## Lattice parameter a and density computed for crystals of the Cu3Au type that contain tungsten

For 8 crystals of the Cu3Au type that contain tungsten, the lattice parameter a and density were calculated at the MACE-MPA-0 level using MACE. The results are collected in the following table. Note on the columns: the mean atomic mass is obtained from the formula, not from the calculations.

<table>
<tr><th>crystal</th><th>a (Å)</th><th>mean atomic mass (u)</th><th>density (g/cm³)</th></tr>
<tr><td>TaW3</td><td>4.10</td><td>183</td><td>17.60</td></tr>
<tr><td>Ru3W</td><td>3.88</td><td>122</td><td>13.87</td></tr>
<tr><td>PtW3</td><td>3.98</td><td>187</td><td>19.71</td></tr>
<tr><td>NiW3</td><td>3.88</td><td>153</td><td>17.34</td></tr>
<tr><td>Ir3W</td><td>3.89</td><td>190</td><td>21.52</td></tr>
<tr><td>Fe3W</td><td>3.60</td><td>88</td><td>12.55</td></tr>
<tr><td>NbW3</td><td>4.11</td><td>161</td><td>15.42</td></tr>
<tr><td>CoW3</td><td>3.88</td><td>153</td><td>17.30</td></tr>
</table>

Crystals with a higher mean atomic mass tend to have a larger lattice parameter a as well. The trend does not hold for every pair. Ir3W has the higher mean atomic mass (190 u against 161 u), yet its lattice parameter a is smaller than that of NbW3 (3.89 Å against 4.11 Å). Reading down the lattice parameter a column, the largest value is that of NbW3, 4.11 Å, and the smallest value is that of Fe3W, 3.60 Å.